# Values of maximum zone-centre phonon frequency without LO shift and mean nearest-neighbour distance in crystals that contain calcium

The maximum zone-centre phonon frequency without LO shift and mean nearest-neighbour distance in this table rest on calculations with SevenNet-l3i5 in SevenNet and cover 9 crystals that contain calcium.

\begin{tabular}{lrr}
\hline
crystal & max. phonon at Γ, no LO shift (cm⁻¹) & mean nearest-neighbour distance (Å) \\
\hline
CaHfAl2O6 (I-42m) & 763.03 & 1.9614 \\
CaSc2HfO6 (R32) & 686.62 & 2.0385 \\
Sr2CaTa3O9 (P4/mmm) & 645.22 & 2.1886 \\
CaTaO3 (cubic perovskite) & 635.33 & 2.1789 \\
RbKCa2F6 (Fm-3m) & 454.32 & 2.4368 \\
CaHgF4 (Cmmm) & 408.24 & 2.2884 \\
CaF2 (fluorite) & 302.22 & 2.3866 \\
CaCuS2 (P4/mmm) & 256.21 & 2.4790 \\
Ca3MgO (Pm-3m) & 230.64 & 2.7233 \\
\hline
\end{tabular}

In most pairs of crystals, the one with the higher maximum zone-centre phonon frequency without LO shift has the smaller mean nearest-neighbour distance. Sr2CaTa3O9 runs against this trend. Its maximum zone-centre phonon frequency without LO shift is higher than that of CaTaO3 (645.22 cm⁻¹ against 635.33 cm⁻¹), yet its mean nearest-neighbour distance is larger (2.1886 Å against 2.1789 Å). Among the crystals that contain oxygen, 5 in number, the maximum zone-centre phonon frequency without LO shift averages 592.17 cm⁻¹. Among the rest it averages 355.25 cm⁻¹. At 763.03 cm⁻¹, the maximum zone-centre phonon frequency without LO shift of CaHfAl2O6 is the highest in the table. The lowest maximum zone-centre phonon frequency without LO shift belongs to Ca3MgO, with 230.64 cm⁻¹.